The data cover 9 crystals of three elements. Their Young's modulus, transverse speed of sound and bulk modulus were computed in GPAW at the PBEsol level. The column with the mean atomic mass comes from the formula alone.

```
crystal          structure  mean atomic mass (u)  Young's modulus (GPa)  transverse speed of sound (km/s)  bulk modulus (GPa)
CdSnAs2              P-4m2                 95.24                   57.9                              1.96                55.4
GaIn2Sb3              Imm2                110.77                   60.7                              2.04                46.7
Li2NiH4             I4/mmm                 10.94                   45.5                              2.77                38.3
Zn3HgTe4             P-43m                113.39                   55.1                              1.81                48.9
HfRu2Sn            Heusler                124.83                  298.2                              3.02               220.7
CaMgGe        half-Heusler                 45.67                   74.3                              3.19                44.2
Cs4IBr3              Pm-3m                112.28                   13.8                              1.19                11.7
Li2HgI4              P-42m                103.15                   13.0                              1.01                12.1
RbMnH3    cubic perovskite                 28.69                   81.0                              2.98                45.9
```

The largest value of the Young's modulus is 298.2 GPa, for HfRu2Sn. The smallest is 13.0 GPa, for Li2HgI4. The Young's modulus and the transverse speed of sound tend to rise together. Where the Young's modulus is higher, the transverse speed of sound is mostly higher too. CdSnAs2 and Li2NiH4 go against this tendency. CdSnAs2 has the higher Young's modulus of the two (57.9 GPa against 45.5 GPa). Yet its transverse speed of sound is lower (1.96 km/s against 2.77 km/s).